Each of the 7 single layers that contain sulfur in the table was calculated with HSE06 in VASP 6.6.1, and the table gives the resulting electron affinity, band gap and ionisation energy. The crystal structures used here had been relaxed beforehand with PBE.

\begin{tabular}{lrrr}
\hline
crystal & electron affinity (eV) & band gap (eV) & ionisation energy (eV) \\
\hline
TaRhS4 & 5.338 & 1.1 & 6.4 \\
Bi3Sb3Se5S4 & 4.934 & 1.2 & 6.1 \\
Hf3Se5S & 4.786 & 1.4 & 6.2 \\
GaIn3Te2SeS & 4.144 & 2.0 & 6.2 \\
Ga2In2TeS3 & 4.077 & 2.0 & 6.0 \\
Ge6Pb2Se5S3 & 3.676 & 1.4 & 5.1 \\
SiS2 & 2.752 & 4.6 & 7.4 \\
\hline
\end{tabular}

Among these crystals, SiS2 has the largest band gap, 4.6 eV, and TaRhS4 has the smallest, 1.1 eV. On the whole, electron affinity and band gap move in opposite directions here: where the electron affinity is larger, the band gap is mostly smaller. The tendency does not hold for GaIn3Te2SeS and Ge6Pb2Se5S3. Although the electron affinity of GaIn3Te2SeS is larger (4.144 eV compared with 3.676 eV), its band gap of 2.0 eV is larger than the 1.4 eV of Ge6Pb2Se5S3. Among the 4 crystals that contain selenium, the band gap averages 1.5 eV. For the remaining crystals, the average is 2.6 eV.